This page gathers density of states near the Fermi level and maximum atomic spin moment for 11 crystals that contain carbon. None of these numbers are measured. They come from PBE calculations run in CP2K 2026.2.

```
crystal     structure  DOS within 0.2 eV of the Fermi level (states/eV per atom)  max. spin moment of an atom (μB)
Ti2Nb3C2N3       Amm2                                                        0.6                              0.00
CrW2As2C         Amm2                                                        0.6                              0.00
Co3PbC          Pm-3m                                                        0.7                              0.86
FeCo2SnC       P4/mmm                                                        0.5                              1.69
NbCrSiC        P4/mmm                                                        0.5                              2.16
NbCr3C4          Pmmm                                                        0.7                              2.16
NbCr3C4          C2/m                                                        0.5                              2.17
TaCrMoC3         P3m1                                                        0.5                              2.23
Ta2CrC3          Immm                                                        0.3                              2.41
HfCr2CN2         P3m1                                                        0.5                              2.91
Hf3CrC2N2        P4mm                                                        0.2                              3.13
```

On the whole, a larger maximum atomic spin moment goes with a lower density of states near the Fermi level in this table. Expect some exceptions. Not every pair follows this. For NbCr3C4 (Pmmm) the maximum atomic spin moment is 2.16 μB and the density of states near the Fermi level is 0.7 states/eV per atom. For Ti2Nb3C2N3 they are 0.00 μB and 0.6 states/eV per atom. So the larger maximum atomic spin moment here comes with the higher density of states near the Fermi level. The mean maximum atomic spin moment is 2.15 μB for the 8 crystals that contain chromium and 0.85 μB for all others.